Elastic constant C33, mean nearest-neighbour distance, minimum optical phonon frequency and elastic constant C12 of crystals that contain tin

This table reports calculated elastic constant C33, mean nearest-neighbour distance, minimum optical phonon frequency and elastic constant C12 for 11 crystals that contain tin. The calculations used PET-OMat-S in UPET.

| crystal | structure | C33 (GPa) | mean nearest-neighbour distance (Å) | min. optical phonon at Γ (cm⁻¹) | C12 (GPa) |
|---|---|---|---|---|---|
| NbSi2SnC2 | P3m1 | 332 | 2.03 | 49.42 | 125 |
| CdGe2SnP4 | I-4 | 36 | 2.45 | 54.85 | 50 |
| Sn4SeS7 | R3m | 85 | 2.61 | 60.54 | 19 |
| Mn6InSn | P-6m2 | 259 | 2.56 | 98.91 | 73 |
| HfNi2SnO6 | R3 | 219 | 2.05 | 126.26 | 140 |
| GeSnPb2 | P3m1 | 65 | 2.81 | 24.89 | 20 |
| CaSnS3 | R3m | 51 | 2.68 | 55.21 | 54 |
| AgPdPt4Sn2 | R3m | 220 | 2.77 | 27.38 | 149 |
| CuAg2AuSn2 | P-3m1 | 71 | 2.91 | 20.44 | 88 |
| GeSnC6 | P-42m | 491 | 1.77 | 186.83 | 140 |
| NiAuSnSb | P3m1 | 156 | 2.66 | 72.81 | 68 |

For the majority of entries, a larger mean nearest-neighbour distance is accompanied by a lower minimum optical phonon frequency. NiAuSnSb and NbSi2SnC2 run counter to this trend. The mean nearest-neighbour distance is 2.66 Å for NiAuSnSb and 2.03 Å for NbSi2SnC2, whereas the minimum optical phonon frequency is 72.81 cm⁻¹ and 49.42 cm⁻¹, so that the minimum optical phonon frequency of NiAuSnSb is higher despite its larger mean nearest-neighbour distance. The smallest mean nearest-neighbour distance in the table is that of GeSnC6 (1.77 Å), and the largest mean nearest-neighbour distance is that of CuAg2AuSn2 (2.91 Å). With almost equal mean nearest-neighbour distance, 2.03 Å for NbSi2SnC2 and 2.05 Å for HfNi2SnO6, the two crystals still differ markedly in minimum optical phonon frequency, at 49.42 cm⁻¹ and 126.26 cm⁻¹.